The density, volume per atom and density of states near the Fermi level given here for 13 crystals that contain phosphorus are computed values. They come from r2SCAN calculations carried out with the unnamed code. The mean atomic mass is given for reference. It is obtained from the formula, not from the calculations.

```
crystal              density (g/cm³)  volume per atom (Å³)  DOS within 0.2 eV of the Fermi level (states/eV per atom)  mean atomic mass (u)
Mo2PN (P-6m2)                    8.1                12.110                                                       0.57                 59.22
LaNi2P2 (I4/mmm)                 6.8                15.444                                                       0.39                 63.65
Rh2P (antifluorite)              9.4                13.916                                                       0.30                 78.93
SrMnPF (P4/nmm)                  4.4                18.275                                                       0.41                 48.13
Ir2P (antifluorite)             16.2                14.231                                                       0.26                138.47
Ga2InBi2P (P3m1)                 6.5                29.878                                                       0.12                117.20
GaNi7P2 (I4/mmm)                 7.9                11.404                                                       0.49                 54.25
Ga3SbAsP (P3m1)                  5.1                23.855                                                       0.02                 72.80
TaP2 (P6/mmm)                    9.2                14.590                                                       0.59                 80.97
GeSnP2 (I-42d)                   4.6                22.755                                                       0.22                 63.32
Zn3P2 (Pn-3m)                    4.8                18.002                                                       0.09                 51.62
Mo2P3F3 (Cmmm)                   3.5                20.227                                                       0.39                 42.73
VWPC (R3m)                       9.5                12.081                                                       0.49                 69.44
```

In this table, the density of states near the Fermi level mostly falls as the volume per atom rises. A few crystals may depart from this. The trend does not hold for SrMnPF and Ir2P. SrMnPF has a larger volume per atom than Ir2P (18.275 Å³ and 14.231 Å³). Its density of states near the Fermi level of 0.41 states/eV per atom is still higher than the 0.26 states/eV per atom of Ir2P. TaP2 and GaNi7P2 form another exception. The volume per atom of TaP2 (14.590 Å³) is larger than that of GaNi7P2 (11.404 Å³). The density of states near the Fermi level of TaP2 (0.59 states/eV per atom) is, however, higher than that of GaNi7P2 (0.49 states/eV per atom). SrMnPF and Zn3P2 are almost equal in volume per atom. They are far apart in density of states near the Fermi level: 0.41 states/eV per atom against 0.09 states/eV per atom. Their values of volume per atom are 18.275 Å³ and 18.002 Å³. The calculations do not establish that each crystal can be made. Some of the crystals exist only on paper.